The following table contains calculated density and mean nearest-neighbour distance for 13 crystals of space group Fm-3m. The calculations were done with PET-MAD-S 1.6 in UPET. The column with the mean atomic mass is determined by the formula of each crystal rather than by the calculations.

```
crystal    density (g/cm³)  mean nearest-neighbour distance (Å)  mean atomic mass (u)
K3P                    2.0                                 3.41                    37
K6CdCl8                2.2                                 2.91                    42
Na6CdCl8               2.5                                 2.73                    36
Li6CdCl8               2.6                                 2.59                    29
Li3Cd                  3.1                                 2.85                    33
Cs2TeCl6               3.4                                 2.82                    67
K2GaAuCl6              3.6                                 2.65                    56
Cs2PbCl6               3.9                                 2.81                    76
Rb2PtBr6               4.8                                 2.76                    94
Sr2TiSnO6              5.7                                 2.13                    44
Sr2LiReO6              6.4                                 2.07                    46
TiSnPb2O6              8.7                                 2.14                    68
Cu3Sn                  9.1                                 2.64                    77
```

K3P has the largest mean nearest-neighbour distance in the table, at 3.41 Å, while the smallest mean nearest-neighbour distance, 2.07 Å, belongs to Sr2LiReO6. The mean nearest-neighbour distance and the density mostly move in opposite directions in this table: a larger mean nearest-neighbour distance usually goes with a lower density. For Cs2PbCl6 and Li6CdCl8, the trend is reversed: Cs2PbCl6 has the larger mean nearest-neighbour distance of the two (2.81 Å and 2.59 Å), but the density of Cs2PbCl6 (3.9 g/cm³) is higher than that of Li6CdCl8 (2.6 g/cm³). The mean nearest-neighbour distance increases monotonically along Li6CdCl8 2.59 Å, Na6CdCl8 2.73 Å, K6CdCl8 2.91 Å, where only one element changes down a group. Sr2TiSnO6 and TiSnPb2O6 have nearly the same mean nearest-neighbour distance (2.13 Å and 2.14 Å), but clearly different densities (5.7 g/cm³ and 8.7 g/cm³).